**Computed electron affinity, ionisation energy and band gap for films with (10-10) faces**

The electron affinity, ionisation energy and band gap reported here for 11 films with (10-10) faces are calculated values. I obtained them with r2SCAN+rVV10, as implemented in VASP, and list them in the table. I took the crystal structures from earlier relaxations performed with PBE.

| crystal | crystal structure | film | electron affinity (eV) | ionisation energy (eV) | band gap (eV) |
|---|---|---|---|---|---|
| MgS(10-10) | P6_3mc | 7.0 Å | 3.7 | 6.924 | 3.26 |
| GaN(10-10) | wurtzite | 8.4 Å | 4.1 | 5.907 | 1.77 |
| CdTe(10-10) | wurtzite | 4.0 Å | 3.5 | 5.607 | 2.07 |
| Sc4Al3Ga2N9(10-10) | – | 8 Å, Ga at the surface | 5.2 | 5.456 | 0.24 |
| InP(10-10) | wurtzite | 14.6 Å | 4.2 | 5.399 | 1.17 |
| SiC(10-10) | P6_3mc | 10.7 Å, H-capped | 2.3 | 5.201 | 2.93 |
| SiGe3(10-10) | P6_3mc | 3.5 Å, H-capped | 3.2 | 5.086 | 1.89 |
| AlN(10-10) | P6_3/mmc | 14.3 Å | 2.7 | 4.806 | 2.14 |
| Sc2AlN3(10-10) | – | 8 Å, Sc at the surface | 3.0 | 4.055 | 1.02 |
| Lu2Sc4Al3N9(10-10) | – | 8 Å, Lu at the surface | 2.9 | 3.561 | 0.68 |
| Y2Sc4Al3N9(10-10) | – | 8 Å, Y at the surface | 2.5 | 3.161 | 0.64 |

The calculated electron affinity is smallest for SiC(10-10), with 2.3 eV, and largest for Sc4Al3Ga2N9(10-10), with 5.2 eV. Crystals with a higher ionisation energy tend to have a larger electron affinity as well, although the trend is not strict. I find a departure from this tendency in MgS(10-10) and Sc4Al3Ga2N9(10-10). The ionisation energy is 6.924 eV for MgS(10-10) and 5.456 eV for Sc4Al3Ga2N9(10-10), so it is higher for MgS(10-10), yet the electron affinity of MgS(10-10), 3.7 eV, is smaller than the 5.2 eV of Sc4Al3Ga2N9(10-10).